Computed values of Young's modulus, volume per atom and bulk modulus across crystals that contain manganese

The table below lists the Young's modulus, volume per atom and bulk modulus of 12 crystals that contain manganese, calculated with MACE-MPA-0 in MACE.

```
crystal,Young's modulus (GPa),volume per atom (Å³),bulk modulus (GPa)
Mn2FeCo (Pmm2),260,10.585,206
MnCo2Si (Heusler),267,11.010,194
MnFePd3Pt3 (P2/m),210,15.074,194
MnFe4Pt5 (P2/m),200,14.225,190
MnFeNiPt (Pmm2),204,13.188,173
MnGa2O4 (spinel),152,11.329,161
MnZnAlCu (P4mm),135,13.190,120
Mn3Cd2Re3Ge4 (Cmmm),146,17.693,115
MnAl2Ag (P4/mmm),118,14.741,111
Mn4CoNiCu2Sb4 (I-42m),108,17.902,82
MnZn2Te3 (Imm2),45,30.754,41
NaLi5MnCl8 (Immm),42,19.681,29
```

The largest volume per atom in the table belongs to MnZn2Te3 (30.754 Å³), the smallest to Mn2FeCo (10.585 Å³). A larger volume per atom mostly goes together with a lower bulk modulus in this table. Not every pair follows the trend, however. MnFePd3Pt3 has a larger volume per atom than MnGa2O4, with 15.074 Å³ compared with 11.329 Å³, but its bulk modulus of 194 GPa is higher than the 161 GPa of MnGa2O4.